Listed below are 9 selenium-doped crystals together with their substitution energy and maximum gap near the Fermi level, as calculated in Quantum ESPRESSO at the PBE level.

| crystal | crystal structure | defect | substitution energy (eV) | max. gap near the Fermi level (eV) |
|---|---|---|---|---|
| Mg2ZnCl6 | – | Se-doped, sheet, cell of 27 atoms | 2.685 | 3.35 |
| CsBr | I4/mmm | Se-doped, −1.5% biaxial strain in the (001) plane, cell of 32 atoms | 2.968 | 3.21 |
| Si3N4 | P31c | Se-doped, cell of 28 atoms | 6.487 | 2.62 |
| LaCl3 | P6_3/m | Se-doped, cell of 24 atoms | 2.871 | 2.19 |
| SiGe3N4O2 | P1 | Se-doped, cell of 30 atoms | 3.413 | 2.08 |
| ZnS | wurtzite | Se-doped, cell of 36 atoms | 0.278 | 2.01 |
| B4P3N | P-43m | Se-doped, cell of 32 atoms | 2.300 | 0.72 |
| ZnCd3Te4 | P-43m | Se-doped, cell of 32 atoms | -0.289 | 0.66 |
| Mg2PCl | R3m | Se-doped, cell of 28 atoms | 0.430 | 0.58 |

There is a tendency, rather than a strict rule, for a larger maximum gap near the Fermi level to accompany a higher substitution energy. One case running against this is Se-doped Mg2ZnCl6, whose maximum gap near the Fermi level (3.35 eV) exceeds that of Se-doped SiGe3N4O2 (2.08 eV) while its substitution energy (2.685 eV) is lower than that of Se-doped SiGe3N4O2 (3.413 eV).